### Worked example: band gaps for crystals of space group R3

Below are 9 crystals of space group R3. Their band gaps were computed at the revPBE level with Quantum ESPRESSO. Before these calculations, all structures had been relaxed with PBE. The calculations do not produce the mean atomic mass. That value is fixed by the composition of each crystal.

```
crystal,band gap (eV),mean atomic mass (u)
Ti2CoNiO6,0.322,30.9
Ti2FeNiO6,0.000,30.6
ScAlGaInO6,3.238,35.2
LaScBi2O6,3.118,69.8
AlGaIn2O6,2.071,42.2
Ni4Si3Ge,0.000,49.0
LaY2ScO6,4.353,45.8
MgCdSn2O6,1.712,47.0
Na2NbSbO6,2.806,35.7
```

We now average the band gap over two groups. For the 3 crystals that contain nickel, the mean is 0.107 eV. For all others it is 2.883 eV. We look for a trend between the band gap and the mean atomic mass. This table shows none. Not every crystal in this list may be possible to make. Calculations of this kind do not answer that question. Some exist only on paper.